Crystals of space group C2/m that contain gold: Debye temperature, mean nearest-neighbour distance and longitudinal speed of sound

This table holds 16 crystals of space group C2/m that contain gold. Each row gives the Debye temperature, mean nearest-neighbour distance and longitudinal speed of sound, calculated with MACE-MPA-0 in MACE.

```
crystal     elastic Debye temperature (K)  mean nearest-neighbour distance (Å)  longitudinal speed of sound (km/s)
Y2ScAu3O6                             284                                2.097                                 4.6
ScMnAu4                               232                                2.837                                 3.7
MgHf4Al6Au                            393                                2.792                                 5.4
Cu3Au5Sn8                             165                                2.731                                 3.1
Cs2CuAuO2                             113                                2.268                                 2.2
AgAu3Pd4                              228                                2.850                                 3.7
AlGa2Au3O6                            342                                2.006                                 4.7
K4AgAuBi2                             130                                3.227                                 2.4
CuAu5Sn6                              148                                2.785                                 3.0
NaLa3Au2O6                            251                                2.153                                 4.2
GaInAu2O4                             280                                2.075                                 4.1
CuAu2Sn3                              163                                2.750                                 3.1
LiLa3Au2O6                            251                                2.085                                 4.2
Hf4Al6AgAu                            378                                2.781                                 5.2
ScZnAu6                               140                                2.881                                 3.0
FeAu3                                 181                                2.780                                 3.3
```

MgHf4Al6Au has the highest Debye temperature in the table, at 393 K. Cs2CuAuO2 has the lowest, at 113 K. The table shows a trend. The Debye temperature is usually higher in crystals whose longitudinal speed of sound is higher. GaInAu2O4 has a longitudinal speed of sound of 4.1 km/s and a Debye temperature of 280 K. NaLa3Au2O6 has a higher longitudinal speed of sound, 4.2 km/s. Its Debye temperature, 251 K, is nonetheless lower. This pair goes against the trend. The 3 crystals that contain aluminium have a mean Debye temperature of 371 K. The others have a mean of 197 K.